### Formation energy, effective hole mass, effective electron mass and band gap: values for crystals of space group P2/m that contain nitrogen

This table collects calculated formation energy, effective hole mass, effective electron mass and band gap for 8 crystals of space group P2/m that contain nitrogen. All values come from PBEsol calculations carried out in Quantum ESPRESSO. It should be borne in mind that calculations of this sort cannot establish whether all of these crystals can be made. Some exist only on paper.

| crystal | formation energy (eV/atom) | hole mass (mₑ) | electron mass (mₑ) | band gap (eV) |
|---|---|---|---|---|
| Sc5InN6 | -1.71 | 0.43 | 0.254 | 0.45 |
| Y4AlGaIn4N10 | -0.78 | 0.66 | 0.170 | 1.36 |
| Y2ScInN4 | -1.40 | 0.40 | 0.264 | 0.72 |
| YAl2GaN4 | -1.03 | 0.52 | 0.266 | 0.75 |
| YSc2Al3N6 | -1.44 | 0.30 | 0.263 | 0.67 |
| ScAlN2 | -1.64 | 0.43 | 0.307 | 0.61 |
| Sc3Ga2InN6 | -1.03 | 0.60 | 0.331 | 1.18 |
| Li4ScNbN4 | -1.13 | 0.48 | 0.582 | 0.91 |

On the whole, the formation energy is higher where the band gap is larger. One exception is Li4ScNbN4: its band gap of 0.91 eV is larger than the 0.75 eV of YAl2GaN4, but its formation energy, -1.13 eV/atom, is lower than that of YAl2GaN4, -1.03 eV/atom. The band gap ranges from 0.45 eV for Sc5InN6 to 1.36 eV for Y4AlGaIn4N10. Averaged over the 3 crystals that contain gallium, the band gap is 1.10 eV. The remaining crystals average 0.67 eV.